Below are 10 crystals that contain lead, each with its density and minimum optical phonon frequency as calculated with SevenNet-l3i5 in SevenNet.

```json
[
  {"crystal": "HfRuPb2O6", "structure": "C2/m", "density (g/cm³)": 9.8, "min. optical phonon at Γ (cm⁻¹)": 31.29},
  {"crystal": "CdPbTe2", "structure": "P3m1", "density (g/cm³)": 5.7, "min. optical phonon at Γ (cm⁻¹)": 14.15},
  {"crystal": "BaZr2PbO6", "structure": "Cm", "density (g/cm³)": 6.7, "min. optical phonon at Γ (cm⁻¹)": -36.31},
  {"crystal": "Zr2Pb2Se5S", "structure": "Amm2", "density (g/cm³)": 5.6, "min. optical phonon at Γ (cm⁻¹)": -50.22},
  {"crystal": "ZrSn2Pb3O9", "structure": "Pmm2", "density (g/cm³)": 8.3, "min. optical phonon at Γ (cm⁻¹)": -57.96},
  {"crystal": "BaZrPb2Se7", "structure": "Imma", "density (g/cm³)": 5.6, "min. optical phonon at Γ (cm⁻¹)": -77.11},
  {"crystal": "SrTi2PbO6", "structure": "Fm-3m", "density (g/cm³)": 6.5, "min. optical phonon at Γ (cm⁻¹)": -158.37},
  {"crystal": "NbPb2SbO6", "structure": "Pmm2", "density (g/cm³)": 7.0, "min. optical phonon at Γ (cm⁻¹)": -166.71},
  {"crystal": "TaAuPb2O6", "structure": "Fm-3m", "density (g/cm³)": 10.3, "min. optical phonon at Γ (cm⁻¹)": -189.83},
  {"crystal": "Ba3Ti2PbO9", "structure": "Amm2", "density (g/cm³)": 6.7, "min. optical phonon at Γ (cm⁻¹)": -304.50}
]
```

Among the 7 crystals that contain oxygen, the mean density is 7.9 g/cm³, against 5.6 g/cm³ for all other entries. The density does not follow the minimum optical phonon frequency in any clear way here.

The phonon frequencies below follow the usual convention, in which a negative sign marks an imaginary frequency. An imaginary frequency indicates that the structure is not stable as it stands.